Distance to the site's neighbours and change in volume per atom across chlorine-doped crystals

Values for distance to the site's neighbours and change in volume per atom of 6 chlorine-doped crystals come from rev-vdW-DF2 calculations run in VASP 6.6.1.

| crystal | crystal structure | defect | mean distance to neighbours (Å) | change in volume (%) |
|---|---|---|---|---|
| Sb2S3 | R-3m | Cl-doped, cell of 35 atoms | 2.9278 | 1.7 |
| PdTe2 | Pa-3 | Cl-doped, cell of 24 atoms | 2.8548 | -0.6 |
| Sn2SeS3 | P3m1 | Cl-doped, cell of 36 atoms | 2.7919 | 0.3 |
| WMoS4 | P-6m2 | Cl-doped, −1% biaxial strain in the (0001) plane, cell of 24 atoms | 2.5145 | 0.2 |
| W3MoSe4S4 | Pmm2 | Cl-doped, cell of 24 atoms | 2.4847 | -1.6 |
| NbMoTe2Se2 | P-6m2 | Cl-doped, cell of 24 atoms | 2.4762 | -1.7 |

A larger change in volume per atom usually goes with a larger distance to the site's neighbours. One exception is Cl-doped Sn2SeS3. Its change in volume per atom is larger than that of Cl-doped PdTe2 (0.3 % vs -0.6 %), but its distance to the site's neighbours is smaller (2.7919 Å vs 2.8548 Å). The distance to the site's neighbours ranges from 2.4762 Å for Cl-doped NbMoTe2Se2 to 2.9278 Å for Cl-doped Sb2S3. For the 3 entries that contain molybdenum, the distance to the site's neighbours averages 2.4918 Å. The remaining ones average 2.8582 Å.